Below are the mean nearest-neighbour distance and effective electron mass of 16 crystals that contain oxygen, each obtained from a PBE calculation in CP2K.

```
crystal    structure  mean nearest-neighbour distance (Å)  electron mass (mₑ)
AlGa2InO6         Cm                                1.906                 0.2
Al2GaInO6      P-6m2                                2.001                 0.2
ScInCdO4         R3m                                2.138                 0.3
TiSn3O8           P2                                2.011                 0.3
YGaO3           C2/m                                2.027                 0.4
Sn2CO6            C2                                1.660                 0.4
LiMnAsO4         I-4                                1.823                 0.5
ScInSi2O7         C2                                1.730                 0.5
BaSrTi2O6      Fm-3m                                2.164                 0.6
BaCaO2         P-6m2                                2.580                 0.6
PbCO3           Pnma                                1.564                 0.6
CaHf2PbO6       Amm2                                2.142                 0.7
ZrHfO4        P4/mmm                                2.195                 0.9
PbTiO3          I4/m                                1.939                 1.1
HfGePbO6          P2                                1.846                 1.4
Li2NbPO6          R3                                1.826                 1.7
```

No clear relation between the mean nearest-neighbour distance and the effective electron mass is seen in this table. AlGa2InO6 (1.906 Å) and PbTiO3 (1.939 Å) match in mean nearest-neighbour distance. Their effective electron mass differs: 0.2 mₑ for AlGa2InO6, 1.1 mₑ for PbTiO3. The 3 crystals that contain gallium have a mean effective electron mass of 0.3 mₑ, the others one of 0.7 mₑ.